Crystals of space group Fm-3m: density and volume per atom

Values of density and volume per atom for 6 crystals of space group Fm-3m are given below. They were calculated with VASP 6.6.1 at the PBEsol+D4 level. The mean atomic mass needs no calculation. It is fixed by the formula.

\begin{tabular}{lrrr}
\hline
crystal & mean atomic mass (u) & density (g/cm³) & volume per atom (Å³) \\
\hline
Cs2AgBiBr6 & 106 & 5.16 & 34.2 \\
Ti3Al & 43 & 4.42 & 16.0 \\
TiPd3 & 92 & 10.45 & 14.6 \\
Cs2InAgCl6 & 70 & 4.26 & 27.3 \\
SnTe3 & 125 & 7.90 & 26.4 \\
K3Ge & 47 & 2.15 & 36.8 \\
\hline
\end{tabular}

- The volume per atom ranges from 14.6 Å³ for TiPd3 to 36.8 Å³ for K3Ge.
- Where the volume per atom is larger, the density is mostly lower.
- Compare Cs2AgBiBr6 with Ti3Al. The volume per atom is 34.2 Å³ for Cs2AgBiBr6 and 16.0 Å³ for Ti3Al. The density is 5.16 g/cm³ for Cs2AgBiBr6 and 4.42 g/cm³ for Ti3Al, so Cs2AgBiBr6 has the higher density despite its larger volume per atom.
- Cs2AgBiBr6 has the larger volume per atom, yet it is denser than Ti3Al. Its atoms are heavier on average: 106 u against 43 u. Density is the mean atomic mass divided by the volume per atom, so the heavier atoms outweigh the larger volume.